This table covers 10 crystals that contain sulfur. Their mean nearest-neighbour distance and minimum optical phonon frequency were calculated in UPET at the PET-OMat-S level.

| crystal | structure | mean nearest-neighbour distance (Å) | min. optical phonon at Γ (cm⁻¹) |
|---|---|---|---|
| Zr3Te2S | R32 | 2.8180 | 108.5 |
| Hg5Te2S3 | R3m | 2.6443 | 15.2 |
| Cd5Hg2S7 | R3m | 2.5737 | 19.3 |
| AgSbS2 | Pmmm | 2.5484 | 28.2 |
| Na3TaS4 | I-43m | 2.5424 | 48.0 |
| ZnCd3S4 | P3m1 | 2.4893 | 36.4 |
| Ga3Ge2BiS8 | C222 | 2.4815 | −140.2 |
| Zn2HgSe2S | I-4m2 | 2.4783 | 32.9 |
| V2S5 | C2/c | 2.1896 | 83.4 |
| MnSO4 | Cmcm | 1.5951 | 96.1 |

Of all entries, Zr3Te2S has the largest mean nearest-neighbour distance, at 2.8180 Å, and MnSO4 the smallest, at 1.5951 Å. In this table, mean nearest-neighbour distance and minimum optical phonon frequency show no clear relation. With almost equal mean nearest-neighbour distances, 2.4893 Å for ZnCd3S4 and 2.4815 Å for Ga3Ge2BiS8, the two still differ clearly in minimum optical phonon frequency: 36.4 cm⁻¹ against −140.2 cm⁻¹. Negative entries in the phonon table stand for imaginary frequencies, so the structure is not stable in this form.